Listed below are 7 films with (11-20) faces that contain germanium together with their ionisation energy, surface energy relative to the bulk and H2 and electron affinity. Each value is the result of a PBE calculation performed in Quantum ESPRESSO 7.5.

```
crystal          crystal structure              film  ionisation energy (eV)  surface energy against bulk and H2 (J/m²)  electron affinity (eV)
Si2Ge(11-20)                  P3m1   3.9 Å, H-capped                    5.08                                        0.1                     2.9
Si3Ge(11-20)                  P3m1  15.6 Å, H-capped                    4.45                                        0.1                     3.5
SiGeSn2(11-20)                P3m1   6.4 Å, H-capped                    4.99                                        0.2                     3.5
Si2Ge3Sn(11-20)               P3m1   4.1 Å, H-capped                    5.02                                        0.2                     3.1
SiGe(11-20)               wurtzite   5.9 Å, H-capped                    5.11                                        0.2                     2.9
Ge3Sn(11-20)                  P3m1   4.2 Å, H-capped                    5.33                                        0.3                     2.9
Ge(11-20)                 P6_3/mmc  12.2 Å, H-capped                    4.38                                        0.3                     3.5
```

The highest ionisation energy in the table belongs to Ge3Sn(11-20) (5.33 eV), the lowest to Ge(11-20) (4.38 eV). There is a general tendency for the electron affinity to be smaller in crystals with a higher ionisation energy. The 3 crystals that contain tin have a mean ionisation energy of 5.11 eV, compared with 4.75 eV for the remaining ones.